Here the calculated volume per atom and Fermi velocity are shown for 10 crystals that contain indium. The values come from PW91 calculations carried out in SIESTA 5.4.2.

```
crystal  structure  volume per atom (Å³)  mean Fermi velocity (×10⁵ m/s)
InPd     CsCl type                  18.3                           9.309
In2TeN        R-3m                  21.5                           6.753
InTe2        P-3m1                  31.5                           7.138
TaInS2       P-6m2                  21.7                           5.063
In2SN         R-3m                  17.8                           9.180
AlInAs2      P-6m2                  26.1                           4.015
InBSb2         R3m                  27.4                           4.195
Sr3In        Fm-3m                  39.4                           3.849
LuGaIn2     P4/mmm                  22.7                           7.636
InCu        P4/mmm                  18.0                          11.011
```

At 39.4 Å³, the volume per atom of Sr3In is the largest in this set, while In2SN has the smallest volume per atom, 17.8 Å³. In this table, a larger volume per atom mostly goes along with a lower Fermi velocity. This does not hold for InTe2 and TaInS2. Although InTe2 has the larger volume per atom of the two (31.5 Å³ against 21.7 Å³), its Fermi velocity is higher, at 7.138 ×10⁵ m/s against 5.063 ×10⁵ m/s.